# Point defects in crystals that contain nitrogen compared by maximum shift of a host atom, gap between filled and empty levels and outward shift of the neighbours

Below are 6 point defects in crystals that contain nitrogen with their maximum shift of a host atom, gap between filled and empty levels and outward shift of the neighbours. The values come from PBEsol calculations in GPAW.

\begin{tabular}{lrrrrr}
\hline
crystal & crystal structure & defect & max. shift of a host atom (Å) & gap between filled and empty levels (eV) & mean outward shift of neighbours (Å) \\
\hline
B2PN & P3m1 & B vacancy (3-fold site), cell of 35 atoms & 0.4 & 0.0 & 0.366 \\
Ge3Sn3N8 & R-3m & Ge vacancy (6-fold site), cell of 27 atoms & 0.1 & 0.0 & 0.117 \\
Ge3N4 & P31c & Ge vacancy (site 1 of 2), cell of 27 atoms & 0.5 & 0.0 & 0.087 \\
Ge2SiN4 & Imma & Ge-on-Si antisite, cell of 28 atoms & 0.1 & 2.3 & 0.067 \\
Si5GeN8 & R-3m & Ge-on-Si antisite (4-fold site), cell of 28 atoms & 0.1 & 2.5 & 0.067 \\
Si3GeSn2N8 & Pm & Si-on-Sn antisite (site 2 of 2), cell of 28 atoms & 0.4 & 2.2 & -0.234 \\
\hline
\end{tabular}

For the 3 crystals that contain silicon, the mean gap between filled and empty levels is 2.3 eV. The remaining crystals give 0.0 eV. There is a general tendency for the outward shift of the neighbours to decrease as the gap between filled and empty levels increases. The Ge-on-Si antisite in Si5GeN8 and the Si-on-Sn antisite in Si3GeSn2N8 go against this: the Ge-on-Si antisite in Si5GeN8 has the larger gap between filled and empty levels (2.5 eV against 2.2 eV), yet its outward shift of the neighbours is larger (0.067 Å against -0.234 Å).